**Tabulated maximum gap near the Fermi level, change in volume per atom and distance to the site's neighbours for point defects in crystals that contain oxygen**

The maximum gap near the Fermi level, change in volume per atom and distance to the site's neighbours of 11 point defects in crystals that contain oxygen were calculated with revTPSS by means of VASP. The values are reported in the table below.

```
crystal    crystal structure                                          defect  max. gap near the Fermi level (eV)  change in volume (%)  mean distance to neighbours (Å)
KIO3                      P1                                          25% Si                                3.24                  0.32                           1.5851
Nb2O5                   C2/c                       P-doped, cell of 28 atoms                                1.04                  3.62                           1.6632
CdSb2O6                P-31m                      As-doped, cell of 27 atoms                                1.74                 -2.19                           1.8730
SrTiO3                P4/mmm  16.7% N, +1% biaxial strain in the (001) plane                                0.57                  1.56                           2.0091
Ta2O5                   Cmmm                       P-doped, cell of 28 atoms                                0.77                  2.88                           2.0377
TiO2                    Pnma                                          25% Sb                                2.28                  5.79                           2.0475
AlAgO2              P6_3/mmc                                          25% As                                0.84                  5.69                           2.1303
ZrHfTi2O8               Imm2                      Bi-doped, cell of 36 atoms                                0.98                  3.31                           2.2052
Mg6ZnO7                 R-3m                                         14.3% N                                1.71                  1.88                           2.2103
BaZr2PbO6               Pmm2                                         16.7% F                                1.94                  0.65                           2.2275
ZrO2                    Ccce  25% N, −3.6% biaxial strain in the (110) plane                                1.95                  2.63                           2.4311
```

No clear relation between the change in volume per atom and the distance to the site's neighbours can be discerned in this table.